# Results for films that contain cadmium: minimum direct gap, electron affinity and ionisation energy

The table lists minimum direct gap, electron affinity and ionisation energy for 14 films that contain cadmium, calculated with PBE0@PBE in GPAW 26.7.0. All structures were relaxed with PBEsol before these calculations.

```
crystal           crystal structure                     film  minimum direct gap (eV)  electron affinity (eV)  ionisation energy (eV)
CdTe(110)               zinc blende                   20.6 Å                    2.460                     3.6                    6.03
ZnCdTe2(11-20)                  R3m                    8.8 Å                    3.097                     3.0                    6.08
Cd4HgTe5(100)                   I-4                    5.1 Å                    3.123                     3.1                    6.19
CdPbS2(10-10)                  R-3m                    4.6 Å                    3.282                     3.2                    6.19
MgCdTe2(110)                  I-42d                    9.1 Å                    3.423                     3.0                    6.43
Cd2PI(11-20)                   P3m1                    4.3 Å                    4.070                     2.8                    6.53
BaCdTe2(110)                      –  10 Å, Cd at the surface                    1.573                     5.0                    6.58
Be2CdHgS4(11-20)               P3m1                    5.6 Å                    3.760                     3.2                    7.01
MgCdSe2(110)                  I-42d                   12.7 Å                    3.474                     3.5                    7.02
ZnCdSeS(11-20)                 P3m1                    6.1 Å                    3.834                     3.2                    7.04
CdS(11-20)                 wurtzite                    8.3 Å                    3.526                     3.6                    7.16
CdZnS2(11-20)                  P3m1                    7.9 Å                    3.951                     3.3                    7.25
CdF2(110)                  fluorite                    3.8 Å                    6.268                     3.7                    9.90
ZnCdF4(100)                    Cmmm                   13.9 Å                    5.387                     5.0                   10.41
```

At the top in ionisation energy stands ZnCdF4(100) with 10.41 eV, at the bottom CdTe(110) with 6.03 eV. Across the table, minimum direct gaps and ionisation energies mostly rise together. Exceptions exist, among them Cd2PI(11-20) and CdS(11-20). The minimum direct gap of Cd2PI(11-20) is larger (4.070 eV versus 3.526 eV), while its ionisation energy is lower (6.53 eV versus 7.16 eV). A further exception involves CdPbS2(10-10) and BaCdTe2(110). Of the two, CdPbS2(10-10) has the larger minimum direct gap (3.282 eV versus 1.573 eV) and yet the lower ionisation energy (6.19 eV versus 6.58 eV).